Here we have calculated the formation energy, volume per atom and density of states near the Fermi level for 15 crystals that contain molybdenum, using PBEsol as the method and VASP 6.6.1 as the program, and collected the results in a table. The mean atomic mass in the table is not a result of the calculations. It follows directly from the chemical formula.

```
crystal,mean atomic mass (u),formation energy (eV/atom),volume per atom (Å³),DOS within 0.2 eV of the Fermi level (states/eV per atom)
Ti3NbMo4 (P4/mmm),77.54,-0.074,15.5,1.355
W7Mo (Pm-3),172.85,0.100,15.9,0.324
Zr2V3W4Mo (Cmm2),116.66,0.041,15.7,0.956
AgIrWMo (Pmm2),144.97,0.163,15.1,0.685
TaWMo3P5 (P3m1),80.75,-0.746,14.4,0.394
WMoB4 (R3m),53.84,-0.438,9.0,0.304
Pd3Mo (I4/mmm),103.80,-0.090,14.5,0.755
VWMoSi6 (Fmm2),55.47,-0.528,13.1,0.331
BaMoSO2 (P4/mmm),59.47,-1.867,15.9,0.449
CoPtMo6 (Pm-3),103.71,-0.021,14.7,1.145
WMo (P2_1/m),139.90,-0.006,15.5,0.516
TaWMoSi6 (Cm),69.92,-0.517,13.7,0.252
TaMo2 (CdI2 type),124.28,-0.113,16.0,0.503
TaMo3 (Immm),117.20,-0.123,15.8,0.462
ZrTa2MoC2 (P3m1),95.52,-0.511,13.9,0.570
```

As a rule of thumb for this table, a higher formation energy mostly comes with a higher mean atomic mass, even if not every pair of crystals follows it. We should not expect the rule to hold for every pair. For WMoB4 and TaWMo3P5, the formation energy values are -0.438 eV/atom and -0.746 eV/atom, so WMoB4 has the higher one, but the mean atomic mass values are 53.84 u and 80.75 u, and the mean atomic mass of WMoB4 is lower. The tendency also fails for Ti3NbMo4 compared with TaMo3. Here Ti3NbMo4 is the crystal with the higher formation energy (-0.074 eV/atom versus -0.123 eV/atom), and still its mean atomic mass is lower, since it comes to 77.54 u, whereas TaMo3 has 117.20 u. If we sort the table by formation energy, AgIrWMo comes out on top with 0.163 eV/atom, and BaMoSO2 sits at the bottom with -1.867 eV/atom.